Calculated band gaps of crystals that contain oxygen

Listed here are 9 crystals that contain oxygen together with their band gaps. The calculations used PBE+rVV10L as implemented in VASP 6.6.1. The crystal structures were relaxed beforehand with PBE. The column of mean atomic mass is taken from the formulas alone.

| crystal | structure | band gap (eV) | mean atomic mass (u) |
|---|---|---|---|
| NbO2 | rutile | 0.00 | 41.63 |
| Sr2TiSnO6 | Amm2 | 2.44 | 43.78 |
| LiLa2RuO6 | P2_1/c | 0.37 | 48.18 |
| VRuO3 | R3c | 0.00 | 40.00 |
| TiVO3 | R3c | 0.28 | 29.36 |
| TaNbO5 | Pmn2_1 | 2.15 | 50.55 |
| FeCoO3 | R-3 | 0.00 | 32.55 |
| Li2PbO2 | C2/c | 2.32 | 50.62 |
| SrSnO3 | cubic perovskite | 1.04 | 50.87 |

Crystals with a larger band gap mostly have a higher mean atomic mass as well. Sr2TiSnO6 and SrSnO3 go against this: Sr2TiSnO6 has the larger band gap of the two (2.44 eV against 1.04 eV), yet its mean atomic mass is lower, 43.78 u against 50.87 u. The tendency also fails for TiVO3 and NbO2. Although TiVO3 has the larger band gap of the two (0.28 eV versus 0.00 eV), its mean atomic mass is lower: 29.36 u against 41.63 u.